This memo covers 15 films with (11-20) faces. For each one the table gives mean nearest-neighbour distance, electron affinity, ionisation energy and surface energy, as calculated with PBEsol in the unnamed code.

| crystal | crystal structure | film | mean nearest-neighbour distance (Å) | electron affinity (eV) | ionisation energy (eV) | surface energy (J/m²) |
|---|---|---|---|---|---|---|
| BaAgP(11-20) | P6_3/mmc | 8.9 Å | 2.6929 | 2.68 | 3.309 | 0.8 |
| CsCd4P3(11-20) | R-3m | 10.9 Å | 2.6847 | 3.93 | 4.012 | 0.5 |
| GaHgSbTe(11-20) | R3m | 11.1 Å | 2.6598 | 4.10 | 4.739 | 0.3 |
| ScTlS2(11-20) | P6_3/mmc | 9.3 Å | 2.6090 | 3.11 | 4.344 | 0.6 |
| In5As3P2(11-20) | R3m | 4.2 Å | 2.5314 | 3.63 | 5.224 | 0.5 |
| Ti2Pt2SiGe(11-20) | R3m | 10.4 Å | 2.4798 | 4.18 | 4.314 | 2.2 |
| MgZn2CdS4(11-20) | P3m1 | 5.9 Å | 2.3113 | 3.59 | 6.118 | 0.5 |
| GaInS3(11-20) | R3c | 12.7 Å | 2.2938 | 5.18 | 6.599 | 0.3 |
| LaY3O6(11-20) | P3m1 | 3.7 Å | 2.1314 | 1.62 | 4.517 | 1.1 |
| ZnBeS2(11-20) | R3m | 9.0 Å | 2.1151 | 3.61 | 6.188 | 0.5 |
| Si2GeC(11-20) | P3m1 | 8.6 Å | 2.0563 | 4.50 | 4.576 | 0.3 |
| GaIn3N4(11-20) | R3m | 8.6 Å | 2.0327 | 4.75 | 5.216 | 1.4 |
| K2PtC2(11-20) | P-3m1 | 10.2 Å | 2.0210 | 1.73 | 2.338 | 0.4 |
| Al2InAsN2(11-20) | P3m1 | 3.5 Å | 1.9426 | 3.81 | 5.588 | 0.6 |
| ZnMoN2(11-20) | P6_3/mmc | 5.8 Å | 1.9150 | 4.00 | 4.018 | 2.7 |

Knowing the mean nearest-neighbour distance of a crystal here tells you little about its surface energy. The largest mean nearest-neighbour distance in the table belongs to BaAgP(11-20), at 2.6929 Å, and the smallest to ZnMoN2(11-20), at 1.9150 Å. Look at GaIn3N4(11-20) and K2PtC2(11-20): with mean nearest-neighbour distance at 2.0327 Å and 2.0210 Å they are close, yet the surface energy is 1.4 J/m² for one and 0.4 J/m² for the other.